The minimum direct gap and effective electron mass of crystals that contain sulfur

Below you will find 7 crystals that contain sulfur. Their minimum direct gap and effective electron mass were calculated with mBJ, and VASP 6.6.1 was the program used. One detail to keep in mind is that the crystal structures were relaxed with rev-vdW-DF2 before these calculations were made. Keep in mind that the mean atomic mass needs no calculation of this kind, since the formula already fixes it.

```
crystal  structure  minimum direct gap (eV)  mean atomic mass (u)  electron mass (mₑ)
Ge3SO6      P2_1/m                      4.2                 34.59                 1.6
SnS           Cmcm                      1.1                 75.38                 0.2
GeSnS2        P4mm                      0.8                 63.86                 0.5
GeSnS2        Pma2                      1.0                 63.86                 0.3
Cd3SO6      P2_1/m                      2.1                 46.53                 0.4
GeSnS4       P-3m1                      1.8                 53.26                 0.5
Ge2TeS         R3m                      0.8                 76.23                 0.3
```

Of the crystals listed, 4 contain tin. Their mean minimum direct gap is 1.2 eV, while the others have a mean of 2.4 eV. One trend stands out: when the minimum direct gap is larger, the mean atomic mass is in most cases lower. Not every pair follows it. Compare SnS and GeSnS2 (P4mm): the minimum direct gap of SnS is 1.1 eV, that of GeSnS2 (P4mm) is 0.8 eV, but for the mean atomic mass we find 75.38 u for SnS and 63.86 u for GeSnS2 (P4mm), so the mean atomic mass of SnS is higher.